**A comparison of volume per atom and density among crystals that contain phosphorus**

The following table summarises calculated volume per atom and density for 7 crystals that contain phosphorus, obtained with GFN1-xTB in tblite 0.8.0. Unlike the other columns, the mean atomic mass does not come from the calculations. It is fixed by the formula of each crystal.

```json
[
  {"crystal": "B7SbP8", "structure": "Pmm2", "volume per atom (Å³)": 16.7, "density (g/cm³)": 2.76, "mean atomic mass (u)": 27.8},
  {"crystal": "Al4As3P", "structure": "P6_3mc", "volume per atom (Å³)": 21.5, "density (g/cm³)": 3.51, "mean atomic mass (u)": 45.5},
  {"crystal": "Al2AsP", "structure": "P-3m1", "volume per atom (Å³)": 17.0, "density (g/cm³)": 3.89, "mean atomic mass (u)": 40.0},
  {"crystal": "AlB7P8", "structure": "P-6m2", "volume per atom (Å³)": 17.2, "density (g/cm³)": 2.11, "mean atomic mass (u)": 21.9},
  {"crystal": "B3PN2", "structure": "Cmcm", "volume per atom (Å³)": 10.8, "density (g/cm³)": 2.34, "mean atomic mass (u)": 15.2},
  {"crystal": "Al2Ga3P5", "structure": "I-4m2", "volume per atom (Å³)": 22.0, "density (g/cm³)": 3.15, "mean atomic mass (u)": 41.8},
  {"crystal": "Al2InP3", "structure": "Cm", "volume per atom (Å³)": 23.0, "density (g/cm³)": 3.15, "mean atomic mass (u)": 43.6}
]
```

At 23.0 Å³, the volume per atom of Al2InP3 is largest among these crystals, and at 10.8 Å³, that of B3PN2 is smallest. On the whole, the mean atomic mass follows the volume per atom, with crystals of larger volume per atom mostly showing a higher mean atomic mass. The trend does not hold for every pair. For AlB7P8 the volume per atom is 17.2 Å³, larger than the 16.7 Å³ of B7SbP8, but the mean atomic mass of AlB7P8 is 21.9 u, which is lower than the 27.8 u found for B7SbP8. The volume per atom is nearly identical for Al2AsP and AlB7P8, at 17.0 Å³ and 17.2 Å³, but their mean atomic mass differs markedly, being 40.0 u and 21.9 u respectively.